Calculated band gaps of crystals that contain lead

Using VASP with r2SCAN+rVV10, we computed band gaps for 10 crystals that contain lead. The values follow. All crystal structures had been relaxed with PBEsol before these calculations. The mean atomic mass is not a calculated result but follows from the formula.

```
crystal     structure  band gap (eV)  mean atomic mass (u)
Si4GePbN8          Pm           1.79                 36.02
SrSn2PbO6       I-42m           2.16                 62.82
BaSn3Pb2O9     P4/mmm           2.04                 70.12
TaPb2SbO6        Amm2           0.65                 81.31
SnPbSeO2       P4/mmm           0.00                 87.38
Cd5PbSe4S2         Cm           1.08                 95.77
BaMg2PbSb        Pmm2           0.00                102.98
Pb3Se2S        I4/mmm           0.47                135.27
BaHgPb           C2/m           0.00                181.71
La3Pb7           Cmmm           0.00                186.71
```

Where the mean atomic mass is higher, the band gap is usually smaller. One case against the tendency is Pb3Se2S versus SnPbSeO2: mean atomic mass 135.27 u against 87.38 u, but band gap 0.47 eV against 0.00 eV, so the band gap of Pb3Se2S is larger. The 3 crystals that contain tin have a mean band gap of 1.40 eV, the others one of 0.57 eV. Whether every one of these crystals can be made is not shown by such calculations. Some exist only on paper.